## Minimum direct gaps of crystals that contain oxygen

This table covers minimum direct gaps for 9 crystals that contain oxygen. The numbers come from calculations. They were run in GPAW with PBE0@PBE. The structures came from an earlier relaxation. That relaxation used PBEsol. The atomic mass values are not results of the calculations. They follow from the composition in the formula.

| crystal | structure | mean atomic mass (u) | minimum direct gap (eV) |
|---|---|---|---|
| Zr3HfO8 | Amm2 | 48.3 | 7.0 |
| Mg2SnH2O5 | Imm2 | 24.9 | 5.0 |
| TaAlO4 | I4_1md | 45.3 | 5.3 |
| LaTaO4 | Pmn2_1 | 64.0 | 6.6 |
| Nb2O5 | Cmmm | 38.0 | 4.7 |
| CdSeO4 | Pmn2_1 | 42.6 | 4.8 |
| TaAlO4 | C2/m | 45.3 | 7.0 |
| Sr2HfSnO6 | P4/mmm | 56.8 | 5.5 |
| Li5PO | F-43m | 11.7 | 2.1 |

- Split the table into two groups. The 3 crystals that contain tantalum have a mean minimum direct gap of 6.3 eV. The rest average 4.8 eV.
- A higher mean atomic mass mostly goes with a larger minimum direct gap. The link is not strict.
- Not every pair fits. Sr2HfSnO6 has the higher mean atomic mass, 56.8 u compared with 45.3 u for TaAlO4 (C2/m). Its minimum direct gap, 5.5 eV, is smaller than the 7.0 eV of TaAlO4 (C2/m).